Calculated values of maximum atomic spin moments for crystals that contain oxygen

For 9 crystals that contain oxygen, the maximum atomic spin moments were calculated with rSCAN using VASP 6.6.1. The results are given in the table below. Prior to these calculations, the structures were relaxed with PBE. The mean atomic mass column was determined from the composition alone and did not depend on the calculations.

```
crystal    structure  mean atomic mass (u)  max. spin moment of an atom (μB)
LaTi2BiO6     P4/mmm                 53.96                               0.4
Ti2VMoO8        Cmm2                 30.88                               1.5
Na2CoNiO4      P-3m1                 28.45                               2.6
K2CoNiO4       P-3m1                 32.48                               3.1
Ca3VBiO7        I4mm                 41.01                               1.0
Ba2ZrVO6      P4/mmm                 51.28                               1.0
NaLiVO2           Cm                 22.57                               2.0
TiTaO4          Cmmm                 48.80                               0.6
TaNbV2O8        Immm                 41.98                               1.8
```

When the crystals were compared pairwise, the one with the larger maximum atomic spin moment usually had the lower mean atomic mass. The trend was broken by K2CoNiO4 and NaLiVO2: although the maximum atomic spin moment was larger for K2CoNiO4 (3.1 μB) than for NaLiVO2 (2.0 μB), the mean atomic mass of K2CoNiO4 was higher, at 32.48 u against 22.57 u.

Calculations of this kind do not show whether all of these crystals can be made, and some of them exist only on paper.